### Crystals that contain arsenic: formation energy, mean nearest-neighbour distance and bulk modulus

Calculations with PBEsol, performed in VASP, provide the formation energy, mean nearest-neighbour distance and bulk modulus of the 21 crystals that contain arsenic tabulated below.

| crystal | structure | formation energy (eV/atom) | mean nearest-neighbour distance (Å) | bulk modulus (GPa) |
|---|---|---|---|---|
| Al3GaAs3P | R3m | -0.431 | 2.422 | 75 |
| In4SbAs2P | I-4 | -0.149 | 2.619 | 54 |
| Ga6AsN5 | P31m | -0.430 | 1.991 | 154 |
| BSi2As | I-42d | -0.061 | 2.112 | 111 |
| Hg2GeSnAs4 | I-4 | 0.021 | 2.526 | 58 |
| Al4Sb3As | Cm | -0.172 | 2.569 | 57 |
| Mg4AsBrCl4 | Amm2 | -1.420 | 2.506 | 32 |
| Nb2AsP3 | Cm | -0.734 | 2.492 | 158 |
| Ga2InAs2P | Imm2 | -0.285 | 2.448 | 69 |
| GaBAsN | Cm | -0.208 | 1.806 | 144 |
| GaIn4As4P | R3m | -0.206 | 2.548 | 59 |
| AlBAsN | Pmc2_1 | -0.472 | 1.802 | 150 |
| AlIn3SbAsP2 | Cm | -0.187 | 2.510 | 60 |
| Cs2AgAsCl6 | P4/mmm | -1.229 | 2.710 | 30 |
| GaIn4As4P | Imm2 | -0.204 | 2.565 | 60 |
| Al3BSb2As2 | Pmm2 | 0.016 | 2.418 | 70 |
| MgSiAs2 | Pna2_1 | -0.283 | 2.412 | 62 |
| Mg2AuAs | Heusler | -0.443 | 2.875 | 77 |
| Al6Sb2As3P | Cm | -0.322 | 2.458 | 67 |
| In2BSbAs2 | Imm2 | 0.051 | 2.306 | 64 |
| Al2In3As3P2 | Cm | -0.303 | 2.482 | 67 |

Of all crystals listed, Mg2AuAs shows the largest mean nearest-neighbour distance (2.875 Å). At the other end of the range stands AlBAsN, with 1.802 Å. The data suggest an inverse link between mean nearest-neighbour distance and bulk modulus, in the sense that a lower bulk modulus is mostly found together with a larger mean nearest-neighbour distance. Against this tendency, Mg2AuAs has a larger mean nearest-neighbour distance than Mg4AsBrCl4 (2.875 Å and 2.506 Å) but a higher bulk modulus (77 GPa and 32 GPa). A similar mean nearest-neighbour distance does not imply a similar bulk modulus. For Mg4AsBrCl4 and Nb2AsP3, the mean nearest-neighbour distance is 2.506 Å and 2.492 Å, respectively, while the bulk modulus is 32 GPa and 158 GPa.